I calculated the minimum direct gap, electron affinity and ionisation energy of 14 films that contain zinc with LDA in GPAW 26.7.0, and the results are in the table below. The relaxation of the structures was done separately, with PBEsol, before these calculations.

```
crystal	crystal structure	film	minimum direct gap (eV)	electron affinity (eV)	ionisation energy (eV)
CsKZn2P2(11-20)	–	8 Å, Cs at the surface	1.1	2.111	3.2
KZnP(11-20)	–	8 Å, K at the surface	1.2	2.729	4.0
BaZnAsF(100)	P4/nmm	4.2 Å	0.9	3.180	4.1
KNaZn2P2(11-20)	–	8 Å, Na at the surface	1.4	3.511	4.9
ZnTe(11-20)	wurtzite	10.7 Å	1.8	3.640	5.5
MgZn2CdTe4(010)	Cm	11.0 Å	1.7	3.869	5.5
MgZnCdTe3(10-10)	P6_3mc	7.7 Å	1.6	3.946	5.6
ZnBe2CdTe3Se(010)	Cm	6.2 Å	2.0	3.867	5.7
Zn2TeSe(11-20)	P3m1	6.2 Å	2.1	3.756	5.8
MgZnCdO3(100)	Imm2	8.3 Å	1.0	4.909	5.9
ZnCdSe2(11-20)	P3m1	4.1 Å	2.5	3.655	6.2
MgZnO2(11-20)	P3m1	6.5 Å	2.2	4.013	6.2
Zn3Se2S(100)	Cmc2_1	5.9 Å	2.4	3.933	6.3
MgZnSe2(11-20)	P3m1	4.1 Å	3.0	3.490	6.5
```

Of all the crystals here, MgZnSe2(11-20) has the highest ionisation energy (6.5 eV), while CsKZn2P2(11-20) has the lowest (3.2 eV). As a rule, a higher ionisation energy goes with a larger minimum direct gap in this table, with some exceptions. MgZnCdO3(100) and ZnTe(11-20) go against this. The ionisation energy of MgZnCdO3(100) is higher (5.9 eV against 5.5 eV), but its minimum direct gap is smaller than that of ZnTe(11-20) (1.0 eV against 1.8 eV). Although Zn2TeSe(11-20) and MgZnCdO3(100) are close in ionisation energy (5.8 eV against 5.9 eV), their minimum direct gaps are well apart, at 2.1 eV and 1.0 eV. If you separate the 3 crystals that contain potassium from the others, the mean ionisation energy comes to 4.0 eV for them and 5.8 eV for the rest.